**Results for crystals of four elements: minimum direct gaps**

For 14 crystals of four elements, the table shows the minimum direct gaps. These were obtained from PBE+D3(BJ) calculations in SIESTA 5.4.2. The structures used here come from an earlier relaxation with PBE. The mean atomic mass depends only on the formula, not on the calculations.

| crystal | minimum direct gap (eV) | mean atomic mass (u) |
|---|---|---|
| CaLiAlF6 (P-31c) | 7.62 | 20.9 |
| SiGeN2O (Cm) | 3.79 | 28.9 |
| MgAlInO4 (R3m) | 2.64 | 32.9 |
| AlGaIn2O6 (R3) | 1.94 | 42.2 |
| Al3Ga3AsP5 (P1) | 1.67 | 43.3 |
| Al4SbAsP2 (Cm) | 0.93 | 45.8 |
| Ca4LiGaAs4 (Cm) | 0.26 | 53.7 |
| Al2Ga3As4P (R3m) | 0.83 | 59.4 |
| Zn4CdTeS4 (R3m) | 0.29 | 63.0 |
| Mg2ZnTe2S (P3m1) | 0.70 | 66.9 |
| AlIn4As3P2 (R3m) | 0.17 | 77.3 |
| AlGa2Sb2As (Imm2) | 0.15 | 80.8 |
| CsRbSnBr6 (F-43m) | 1.32 | 90.7 |
| MgHgTeSe (R3m) | 0.35 | 107.9 |

Of all crystals in the table, CaLiAlF6 has the largest minimum direct gap, at 7.62 eV. The smallest minimum direct gap belongs to AlGa2Sb2As, at 0.15 eV. The minimum direct gap and the mean atomic mass tend to move in opposite directions. Where the minimum direct gap is larger, the mean atomic mass is mostly lower. CsRbSnBr6 and Ca4LiGaAs4 go against this tendency. The minimum direct gap of CsRbSnBr6 is larger, 1.32 eV against 0.26 eV. Yet its mean atomic mass is higher, 90.7 u against 53.7 u. A calculated crystal is not necessarily one that can be made. These calculations do not decide this. Some of the crystals here are known only on paper.